# Crystals with the bcc structure: calculated lattice parameter a and density

In the table, calculated values of the lattice parameter a and density are given for 7 crystals with the bcc structure. The calculations were performed with the unnamed code at the BLYP+D3(BJ) level.

```
crystal	a (Å)	density (g/cm³)
Ta	3.27	17.2
Nb	3.25	9.0
Fe	2.81	8.4
Ca	4.20	1.8
Mo	3.13	10.4
Ti	3.13	5.2
V	2.91	6.9
```

No systematic dependence of the lattice parameter a on the density can be discerned from these data. The extremes of the lattice parameter a are given by Ca with 4.20 Å at the upper end and by Fe with 2.81 Å at the lower end.